## Crystals that contain sulfur: minimum direct gap and effective hole mass

Using RPBE in GPAW, we obtain the minimum direct gap and effective hole mass of 10 crystals that contain sulfur. The table below lists the results. A relaxation with PBEsol provides the crystal structures used here. The mean atomic mass is given by the formula and is not a calculated result.

| crystal | structure | mean atomic mass (u) | minimum direct gap (eV) | hole mass (mₑ) |
|---|---|---|---|---|
| BeS | zinc blende | 21 | 6.006 | 0.460 |
| MgS | rock salt | 28 | 3.924 | 0.531 |
| InPS4 | I-4 | 46 | 2.570 | 0.834 |
| YPS4 | I-4 | 41 | 2.229 | 0.600 |
| LaPS4 | I-4 | 50 | 2.086 | 0.883 |
| Cs2Pt3Se2S2 | Fmm2 | 119 | 1.571 | 1.084 |
| In2SeS | Pmn2_1 | 85 | 1.396 | 0.307 |
| CdS | zinc blende | 72 | 1.331 | 0.327 |
| NbAgSO2 | Ima2 | 53 | 1.134 | 0.778 |
| GaInTeS | Pmn2_1 | 86 | 1.115 | 0.368 |

Cs2Pt3Se2S2 has the largest effective hole mass in the table, 1.084 mₑ, and In2SeS has the smallest, 0.307 mₑ. In this table, the effective hole mass does not follow the minimum direct gap in any clear way. The minimum direct gap hardly separates NbAgSO2 (1.134 eV) from GaInTeS (1.115 eV), yet their effective hole mass does: 0.778 mₑ against 0.368 mₑ.